For 10 crystals of space group Pmmn, formation energy and mean nearest-neighbour distance were calculated with MACE-MPA-0+D3(BJ) in MACE 0.3.16. The table sums up what came out.

| crystal | formation energy (eV/atom) | mean nearest-neighbour distance (Å) |
|---|---|---|
| WMoSe4 | -0.65 | 2.53 |
| WMoS4 | -0.97 | 2.40 |
| ScInN2 | -0.98 | 2.25 |
| CsRbO2 | -1.23 | 2.21 |
| ScAlN2 | -1.68 | 2.08 |
| ZrBrN | -1.79 | 2.36 |
| AlHO2 | -2.48 | 1.43 |
| Nb2O5 | -2.70 | 1.88 |
| Ta2O5 | -3.02 | 1.94 |
| ZrHfO4 | -3.66 | 2.07 |

Sorting by formation energy mostly sorts by mean nearest-neighbour distance as well: crystals with a higher formation energy generally show a larger mean nearest-neighbour distance. AlHO2 goes against this: its formation energy is higher than that of ZrHfO4 (-2.48 eV/atom against -3.66 eV/atom), yet its mean nearest-neighbour distance is smaller (1.43 Å against 2.07 Å). Likewise, CsRbO2 has a higher formation energy than ZrBrN (-1.23 eV/atom against -1.79 eV/atom), but a mean nearest-neighbour distance that is smaller (2.21 Å against 2.36 Å). The mean nearest-neighbour distance is largest for WMoSe4, at 2.53 Å, and smallest for AlHO2, at 1.43 Å.